In the table that follows, each of 9 point defects in crystals that contain silicon is listed with its defect formation energy, maximum gap near the Fermi level and maximum atomic spin moment, as calculated in GPAW 26.7.0 with PBEsol.

| crystal | crystal structure | defect | defect formation energy (eV) | max. gap near the Fermi level (eV) | max. spin moment of an atom (μB) |
|---|---|---|---|---|---|
| Zr3SiO8 | Cmmm | Zr vacancy (site 1 of 2), cell of 23 atoms | 14.988 | 2.3 | 0.497 |
| In2SiGeO7 | Cm | In vacancy, cell of 32 atoms | 9.555 | 2.1 | 0.342 |
| Mg2SiGeO6 | R3 | Mg-on-Ge antisite, cell of 40 atoms | 2.905 | 4.6 | 0.114 |
| SiO2 | P2_1 | Si vacancy (site 1 of 2), cell of 35 atoms | 7.330 | 3.7 | 0.562 |
| SiGeSn2O8 | Cmm2 | Sn vacancy (site 1 of 2), cell of 23 atoms | 10.851 | 1.6 | 0.343 |
| Si3N4 | P31c | Si-on-N antisite (site 4 of 4), cell of 28 atoms | 4.757 | 2.2 | 0.247 |
| ScInSi2O7 | C2 | In interstitial, cell of 34 atoms | 4.342 | 1.5 | 0.112 |
| Mg4Si3SnN8 | P-4 | N vacancy (next to 1 Si), cell of 31 atoms | 3.443 | 1.9 | 0.156 |
| Si2CN4 | Aea2 | N-on-C antisite, cell of 28 atoms | 2.539 | 1.2 | 0.155 |

There is a general tendency for the defect formation energy to be higher in crystals whose maximum atomic spin moment is larger, even if not every pair follows it. A case that runs against it is the Si vacancy in SiO2, whose maximum atomic spin moment of 0.562 μB exceeds the 0.343 μB of the Sn vacancy in SiGeSn2O8, while its defect formation energy of 7.330 eV is lower than the value for the Sn vacancy in SiGeSn2O8, 10.851 eV. Taking the 6 crystals that contain oxygen as one group, we find a mean maximum atomic spin moment of 0.328 μB, and for all other crystals 0.186 μB. The maximum atomic spin moment ranges from 0.112 μB for the In interstitial in ScInSi2O7 up to 0.562 μB for the Si vacancy in SiO2. The defects are neutral, and their energies refer to atoms exchanged with the pure elements.